## Overview of crystals of space group I-4m2 with calculated minimum direct gaps

This table gives calculated values, not measured ones: the minimum direct gaps of 7 crystals of space group I-4m2, obtained with LAK in VASP 6.6.1. The crystal structures come from a prior relaxation with PBEsol. The calculations do not produce the mean atomic mass. It comes directly from the chemical formula.

| crystal | mean atomic mass (u) | minimum direct gap (eV) |
|---|---|---|
| YSc2GaN4 | 38.07 | 1.27 |
| YNbO4 | 40.97 | 2.98 |
| AlIn2P3 | 58.26 | 2.42 |
| Al5Sb3As2 | 65.00 | 1.41 |
| Ga2InAs3 | 79.84 | 0.97 |
| ScGeSe2I | 80.49 | 0.98 |
| Sc2GeTe2Se2 | 82.24 | 0.64 |

A larger minimum direct gap tends to go with a lower mean atomic mass in this table. Counter to this tendency, the mean atomic mass of AlIn2P3 (58.26 u) is higher than that of YSc2GaN4 (38.07 u), even though the minimum direct gap of AlIn2P3 is larger (2.42 eV vs 1.27 eV). The largest minimum direct gap belongs to YNbO4 (2.98 eV), the smallest to Sc2GeTe2Se2 (0.64 eV).